Computed refractive index at 193 nm, net spin moment per atom and formation energy across crystals of three elements

Below are 6 crystals of three elements. For each, the table gives refractive index at 193 nm, net spin moment per atom and formation energy, calculated with PBEsol in GPAW.

```
crystal           refractive index at 193 nm  net moment per atom (μB)  formation energy (eV/atom)
Fe2CoGe (F-43m)                         1.96                       1.3                     −0.1937
MnNi6Sn (P4/mmm)                        1.37                       0.6                     −0.1385
VInO3 (R3c)                             1.93                       0.4                     −1.8811
Ni6PtSn (P4/mmm)                        1.43                       0.2                     −0.1317
TiSnH6 (Fm-3m)                          0.91                       0.2                      0.3615
ZrVN2 (P4/mmm)                          2.41                       0.2                     −1.4122
```

Compare the two ends. ZrVN2 shows the highest refractive index at 193 nm, 2.41. TiSnH6 shows the lowest refractive index at 193 nm, 0.91. Look at refractive index at 193 nm and formation energy side by side. A higher refractive index at 193 nm usually comes with a lower formation energy. Fe2CoGe goes against this. Its refractive index at 193 nm is higher than that of VInO3, 1.96 against 1.93. Yet its formation energy is higher: −0.1937 eV/atom against −1.8811 eV/atom.